**Point defects in crystals that contain silicon: calculated maximum atomic spin moment and maximum gap near the Fermi level**

The following table summarises the maximum atomic spin moment and maximum gap near the Fermi level of 17 point defects in crystals that contain silicon, each calculated with AM05 as implemented in SIESTA. The crystal structures used here had been relaxed beforehand with PBEsol.

| crystal | crystal structure | defect | max. spin moment of an atom (μB) | max. gap near the Fermi level (eV) |
|---|---|---|---|---|
| SiGe | zinc blende | Si vacancy, cell of 53 atoms | 0.00 | 0.213 |
| CaFeSi2O6 | C2/c | 4.17% N | 3.75 | 0.640 |
| MgZnSiO4 | Imma | Sb-doped, cell of 28 atoms | 0.48 | 1.043 |
| SiGeO4 | Cmmm | 12.5% N, +2% biaxial strain in the (001) plane | 0.80 | 1.108 |
| SnSiO4 | Cmmm | N-doped, +0.8% biaxial strain in the (001) plane, cell of 24 atoms | 0.62 | 1.195 |
| AlCuSi2O6 | C2/c | Ge-doped, cell of 40 atoms | 0.38 | 1.460 |
| SiGe2SnO8 | Cmmm | Ge vacancy, cell of 23 atoms | 0.54 | 1.747 |
| Si4GeSnN8 | Pm | Si vacancy (site 1 of 4), cell of 27 atoms | 0.89 | 1.959 |
| Si3N4 | P6_3/m | N interstitial, cell of 29 atoms | 0.43 | 2.008 |
| ZnSiN2 | R-3m | N vacancy, cell of 27 atoms | 0.08 | 2.175 |
| ZrHfSi2O8 | I-4m2 | Bi-doped, cell of 36 atoms | 0.27 | 2.752 |
| Si3Ge3N8 | R3 | Al-doped, cell of 28 atoms | 0.10 | 2.753 |
| ZnSiO3 | Imm2 | Zn vacancy, cell of 29 atoms | 0.28 | 3.048 |
| Y2SiGeO7 | Cm | Si vacancy, cell of 54 atoms | 1.10 | 3.264 |
| SiO2 | P2_1 | Si vacancy (site 1 of 2), cell of 35 atoms | 0.92 | 4.244 |
| HfSiO4 | F-43m | Hf vacancy, cell of 23 atoms | 0.83 | 4.514 |
| Al2SiO5 | Pnma | Al vacancy (4-fold site), cell of 31 atoms | 0.77 | 4.677 |

For these crystals, the maximum atomic spin moment and the maximum gap near the Fermi level appear to vary independently of each other. Of all entries, the Al vacancy in Al2SiO5 shows the largest maximum gap near the Fermi level, at 4.677 eV, while the Si vacancy in SiGe shows the smallest maximum gap near the Fermi level, at 0.213 eV.